# Mean nearest-neighbour distance and surface energy across films with (100) faces that contain tin

The table lists mean nearest-neighbour distance and surface energy for 11 films with (100) faces that contain tin. We compute every value with PET-OMat-S, running UPET 0.3.1.

| crystal | crystal structure | film | mean nearest-neighbour distance (Å) | surface energy (J/m²) |
|---|---|---|---|---|
| GeSnO4(100) | Pmn2_1 | 9.3 Å | 1.91 | 1.481 |
| Si2GeSnC2(100) | Imm2 | 9.3 Å | 2.04 | 1.445 |
| Sc2Ni2Sn(100) | P4/mbm | 3.6 Å | 2.49 | 1.392 |
| Si4Ge2SnC3(100) | I-4m2 | 5.2 Å | 1.99 | 1.076 |
| PdSn(100) | Pnma | 12.3 Å | 2.71 | 1.019 |
| Sr2ZrSnO6(100) | P4/mbm | 8.7 Å | 2.13 | 1.007 |
| Mg2Cu2SnSb(100) | Pmn2_1 | 6.5 Å | 2.62 | 0.821 |
| PdPtSn8(100) | C222 | 6.4 Å | 2.77 | 0.391 |
| ScSnSe2I(100) | I-4m2 | 6.8 Å | 2.70 | 0.245 |
| AuSn2Sb2(100) | Aea2 | 9.9 Å | 2.78 | 0.172 |
| GeSn4Te5(100) | I4 | 19.7 Å | 2.95 | 0.170 |

The table shows a clear tendency. Crystals whose mean nearest-neighbour distance is larger mostly have a surface energy that is lower. Take PdSn(100) and Mg2Cu2SnSb(100). The mean nearest-neighbour distance of PdSn(100) is larger, 2.71 Å against 2.62 Å, but its surface energy, 1.019 J/m², is higher than that of Mg2Cu2SnSb(100), 0.821 J/m². The surface energy runs from 0.170 J/m² for GeSn4Te5(100) up to 1.481 J/m² for GeSnO4(100).